We calculate the density and elastic constant C12 of 11 crystals that contain osmium with PET-OMat-S, using UPET 0.3.1, and collect the results in the table below.

| crystal | structure | density (g/cm³) | C12 (GPa) |
|---|---|---|---|
| OsO3 | ReO3 type | 7.4 | 58 |
| Li2IrOsO6 | R3 | 8.1 | 72 |
| LaOs3Pb2 | P6/mmm | 14.6 | 103 |
| LiAgOs2O6 | R32 | 8.9 | 126 |
| LaOs3Sn2 | P6/mmm | 12.9 | 134 |
| Fe6RuOsC8 | R3 | 8.4 | 134 |
| Ta2OsMo | Heusler | 16.4 | 152 |
| LaOs3Si2 | P6/mmm | 12.4 | 167 |
| Ta2OsW | Heusler | 18.4 | 169 |
| OsRe3 | Pm-3n | 20.6 | 226 |
| NbOs2 | cubic Laves | 16.1 | 258 |

The elastic constant C12 and the density follow a common tendency, with a higher elastic constant C12 generally going with a higher density. The tendency does not hold for Fe6RuOsC8 and LaOs3Pb2. With an elastic constant C12 of 134 GPa, Fe6RuOsC8 exceeds LaOs3Pb2 (103 GPa) in this respect, but its density of 8.4 g/cm³ is lower than that of LaOs3Pb2, which is 14.6 g/cm³. Averaged over the 3 crystals that contain oxygen, the elastic constant C12 is 85 GPa, compared with 168 GPa for the rest. Although the elastic constant C12 of LaOs3Si2 (167 GPa) is close to that of Ta2OsW (169 GPa), the two differ clearly in density, with 12.4 g/cm³ and 18.4 g/cm³. NbOs2 has the highest elastic constant C12 in the table (258 GPa), and OsO3 has the lowest elastic constant C12 (58 GPa).